### Calculated surface energy and band gap, films that contain indium

Below: surface energy and band gap for 9 films that contain indium, as calculated with r2SCAN in the unnamed plane-wave code.

```
crystal,crystal structure,film,surface energy (J/m²),band gap (eV)
In3SbTe2(100),Immm,8.6 Å,0.36,0.000
InSb(100),I-4m2,9.0 Å,0.39,0.000
AlIn2SbP2(100),I4mm,7.4 Å,0.38,0.000
InSn(10-10),NiAs type,12.0 Å,0.44,0.000
AlGa2InSb4(11-20),R3m,4.4 Å,0.43,1.381
GaInS3(11-20),R3c,9.5 Å,0.38,1.502
AlGa2In3P6(100),C2,12.0 Å,0.77,1.576
ScAlIn2N4(010),Cm,6.8 Å,1.59,1.683
AlGa4InN6(010),Cm,14.7 Å,1.84,2.097
```

Crystals with a higher surface energy mostly had a larger band gap as well. Against this tendency, the band gap of InSn(10-10) (0.000 eV) was smaller than that of GaInS3(11-20) (1.502 eV), even though InSn(10-10) had the higher surface energy (0.44 J/m² against 0.38 J/m²). For the 4 crystals that contain gallium, the mean band gap came to 1.639 eV. For the remaining crystals it came to 0.337 eV.